### Calculated lattice parameter c, net spin moment per atom outside the frozen 4f shells and formation energy of crystals of space group P-6 that contain arsenic

This table contains lattice parameter c, net spin moment per atom outside the frozen 4f shells and formation energy of 7 crystals of space group P-6 that contain arsenic. The values come from PBE calculations run in VASP 6.6.1.

```
crystal       c (Å)  net moment per atom, without frozen 4f (μB)  formation energy (eV/atom)
Tm2Co12As7    3.704                                        0.265                       -0.46
Tm2Ni12As7    3.813                                        0.000                       -0.52
Tb2Mn3Ni9As7  3.837                                        0.440                       -0.56
Li9Tb2Co3As7  3.842                                        0.139                       -0.56
Tb2Ni12As7    3.843                                        0.000                       -0.54
Pr2Ni12As7    3.909                                        0.000                       -0.52
Tm2Cr3Ir9As7  3.914                                        0.340                       -0.39
```

In this table, lattice parameter c and formation energy appear unrelated.